For 12 crystals of space group Pmm2 that contain ruthenium we calculated the minimum optical phonon frequency, density and maximum zone-centre phonon frequency without LO shift with PET-OMat-S, using UPET 0.3.1. The results are collected in the table below.

\begin{tabular}{lrrr}
\hline
crystal & min. optical phonon at Γ (cm⁻¹) & density (g/cm³) & max. phonon at Γ, no LO shift (cm⁻¹) \\
\hline
Al5Ni2AgRu & -88.6 & 5.2 & 411 \\
Al5Ni2IrRu & -143.1 & 6.3 & 393 \\
Al5Ag2IrRu & -148.9 & 6.4 & 382 \\
Al4Co2RhRu & 72.6 & 7.1 & 379 \\
Pd2PtRuSi8 & 45.7 & 6.4 & 360 \\
Ni6PtRu & 110.5 & 11.3 & 261 \\
Co3Ni2Ru3 & 74.5 & 10.5 & 255 \\
NiIrRu2 & 117.5 & 14.1 & 244 \\
Ru5Mo3 & 88.6 & 11.4 & 223 \\
TaNbPtRu5 & 105.1 & 13.5 & 198 \\
TaNbRhRu5 & 104.2 & 12.4 & 197 \\
TaNbIrRu5 & 102.1 & 13.6 & 192 \\
\hline
\end{tabular}

The density and the minimum optical phonon frequency broadly increase together across the table. This tendency is not without exceptions. TaNbIrRu5 has a higher density than Ni6PtRu (13.6 g/cm³ against 11.3 g/cm³), yet its minimum optical phonon frequency is lower (102.1 cm⁻¹ against 110.5 cm⁻¹). A further exception is Al5Ag2IrRu: its density of 6.4 g/cm³ is higher than that of Al5Ni2AgRu (5.2 g/cm³), yet its minimum optical phonon frequency, -148.9 cm⁻¹, is lower than the -88.6 cm⁻¹ found for Al5Ni2AgRu. The highest minimum optical phonon frequency in the table is that of NiIrRu2 (117.5 cm⁻¹), and the lowest is that of Al5Ag2IrRu (-148.9 cm⁻¹). Negative entries in the table denote imaginary phonon frequencies, which indicate that the structure is not stable in this form.